**Table of volume per atom, lattice parameter c and c-axis phonon-limited resistivity at 300 K for crystals of space group P-62m that contain nitrogen**

I ran PBEsol calculations in the unnamed plane-wave code for 7 crystals of space group P-62m that contain nitrogen. The table gives their volume per atom, lattice parameter c and c-axis phonon-limited resistivity at 300 K.

```
crystal,volume per atom (Å³),c (Å),c-axis phonon-limited resistivity at 300 K (μΩ cm)
VN,9.030,2.652,25.30
TaMo2N3,10.151,2.834,23.54
Ta2VN3,10.663,2.861,23.27
TaW2N3,10.237,2.863,21.16
NbN,11.247,2.889,16.73
Ta2NbN3,11.210,2.890,13.16
TaN,11.212,2.897,10.85
```

The c-axis phonon-limited resistivity at 300 K ranges from 10.85 μΩ cm for TaN to 25.30 μΩ cm for VN. C-axis phonon-limited resistivity at 300 K and lattice parameter c put the crystals in opposite orders. Not a single one is out of place. Moving one element down its group, we get VN 25.30 μΩ cm, NbN 16.73 μΩ cm, TaN 10.85 μΩ cm. The c-axis phonon-limited resistivity at 300 K is lower at each step.